The table lists maximum gap near the Fermi level and defect formation energy for 15 point defects in crystals that contain gallium. All values were calculated with PBEsol in VASP 6.6.1.

```
crystal,crystal structure,defect,max. gap near the Fermi level (eV),defect formation energy (eV)
ScGaO3,P6_3/mmc,"Sc-on-Ga antisite, cell of 30 atoms",2.41,-4.750
AlGa2As3,Imm2,"Al-on-Ga antisite, cell of 30 atoms",0.92,-0.237
Ga2In4Se5S,–,"Ga-on-In antisite (site 2 of 4), sheet, cell of 36 atoms",1.67,-0.154
AlGaS3,C2/m,"S interstitial, cell of 31 atoms",0.79,1.599
Ga2AsP,R3m,"Ga-on-P antisite, cell of 28 atoms",0.71,2.335
AlGa2N3,P6_3mc,"Li interstitial, cell of 49 atoms",2.34,2.552
AlGa2AsP2,P3m1,"As vacancy, cell of 23 atoms",0.31,2.989
Al3Ga2In3N8,P3m1,"N vacancy (site 6 of 8), cell of 47 atoms",0.61,2.999
SrLaGaO4,I4mm,"Sr-on-La antisite, cell of 35 atoms",3.58,3.489
Ga3AsP2,I-4m2,"Ga vacancy (next to 4 P), cell of 29 atoms",1.05,4.197
AlGaIn2N4,P2_1,"Al interstitial, cell of 33 atoms",0.63,4.202
AlGa2InO6,R3,"In-on-Al antisite, cell of 40 atoms",2.52,4.209
GaIn2P3,Imm2,"Ga vacancy, cell of 29 atoms",0.82,4.278
GaInB2N4,I-4,"In-on-B antisite (site 2 of 2), cell of 32 atoms",2.18,5.520
GaInO3,P6_3/mmc,"In vacancy, cell of 29 atoms",1.60,9.122
```

The maximum gap near the Fermi level is largest for the Sr-on-La antisite in SrLaGaO4 (3.58 eV) and smallest for the As vacancy in AlGa2AsP2 (0.31 eV). The maximum gap near the Fermi level and the defect formation energy show no clear relation in this table. The mean maximum gap near the Fermi level is 2.53 eV for the 4 crystals that contain oxygen. It is 1.09 eV for the rest.